For 7 crystals that contain lead, the density, volume per atom and bulk modulus given here were computed with PBE, using GPAW. The mean atomic mass needs no calculation of this kind, since it is fixed by the formula of each crystal.

| crystal | mean atomic mass (u) | density (g/cm³) | volume per atom (Å³) | bulk modulus (GPa) |
|---|---|---|---|---|
| SiPbO4 (F-43m) | 50 | 3.34 | 24.807 | 84.9 |
| Li2Pb (cubic Laves) | 74 | 5.76 | 21.234 | 25.1 |
| Li2InPb (Heusler) | 84 | 6.60 | 21.122 | 33.4 |
| PbSnS2 (P4/mmm) | 98 | 6.23 | 25.983 | 53.7 |
| GePbSe2 (P4/mmm) | 109 | 6.83 | 26.622 | 52.3 |
| SnPb3SeS3 (Pm-3m) | 114 | 6.95 | 27.332 | 51.4 |
| SrPb3 (Cu3Au type) | 177 | 9.17 | 32.092 | 35.4 |

There is a broad tendency for the mean atomic mass to follow the density, so that a higher density mostly comes with a higher mean atomic mass. Not every pair follows it, however. For Li2InPb the density is 6.60 g/cm³ and for PbSnS2 it is 6.23 g/cm³, so Li2InPb has the higher density, but its mean atomic mass of 84 u is lower than the 98 u found for PbSnS2. The lower density of PbSnS2 comes entirely from the space its atoms occupy. At 25.983 Å³ per atom, compared with 21.122 Å³ for Li2InPb, the larger volume more than offsets the heavier atoms. No crystal here exceeds SrPb3 in density, and none falls below SiPbO4, whose value of 3.34 g/cm³ compares with 9.17 g/cm³ for SrPb3.